Using LDA in VASP 6.6.1, we calculated the volume per atom, formation energy and band gap of 6 crystals that contain bromine, which the table below summarizes.

| crystal | structure | volume per atom (Å³) | formation energy (eV/atom) | band gap (eV) |
|---|---|---|---|---|
| CsRbAl2BrCl5 | Imm2 | 26.71 | -1.68 | 1.298 |
| CsRbGa2BrCl5 | Imm2 | 26.54 | -1.56 | 0.782 |
| BaSrCuBrO2 | R-3m | 22.93 | -2.30 | 2.363 |
| Cr2Au6BrClO8 | P4mm | 16.99 | -0.69 | 0.000 |
| CrAg3BrO4 | P4/nmm | 15.13 | -1.08 | 0.711 |
| VCu2BrN2 | P-6m2 | 11.45 | -0.27 | 0.000 |

Crystals with a higher formation energy tend to have a smaller volume per atom. CsRbAl2BrCl5 departs from this trend. Its formation energy is higher than that of BaSrCuBrO2 (-1.68 eV/atom against -2.30 eV/atom), yet its volume per atom is larger (26.71 Å³ against 22.93 Å³). Of the crystals in the table, CsRbAl2BrCl5 has the largest volume per atom (26.71 Å³) and VCu2BrN2 the smallest volume per atom (11.45 Å³).